The following table gives the change in volume per atom, substitution energy and distance to the site's neighbours of 9 point defects in crystals that contain nickel, as calculated with r2SCAN in VASP.

```
crystal	crystal structure	defect	change in volume (%)	substitution energy (eV)	mean distance to neighbours (Å)
Al5Ni2	P6_3/mmc	Fe-doped, cell of 28 atoms	-0.237	0.79	2.413
ScNi2	cubic Laves	Hf-doped, cell of 24 atoms	-0.051	0.10	2.863
Ni2Ir3RuSi3	P3m1	Al-doped, cell of 36 atoms	0.549	0.76	2.644
KNiF3	cubic perovskite	Al-doped, cell of 30 atoms	0.634	-3.69	1.816
NiPt4Mo2Si5	Pm	Ge-doped, cell of 24 atoms	0.589	0.47	2.620
NiCu	P4/mmm	Co-doped, cell of 32 atoms	0.607	0.07	2.500
HfNiSn	half-Heusler	In-doped, cell of 24 atoms	0.333	1.11	2.653
Co2NiS4	spinel	Fe-doped, cell of 28 atoms	-0.093	0.90	2.120
ZrNiP2	P4/nmm	B-doped, cell of 32 atoms	-1.328	1.57	2.532
```

Ordering the crystals by distance to the site's neighbours did not bring their substitution energy into any evident pattern.

Defect energies were computed for the neutral state, taking the pure elements as the reference for atoms added or removed.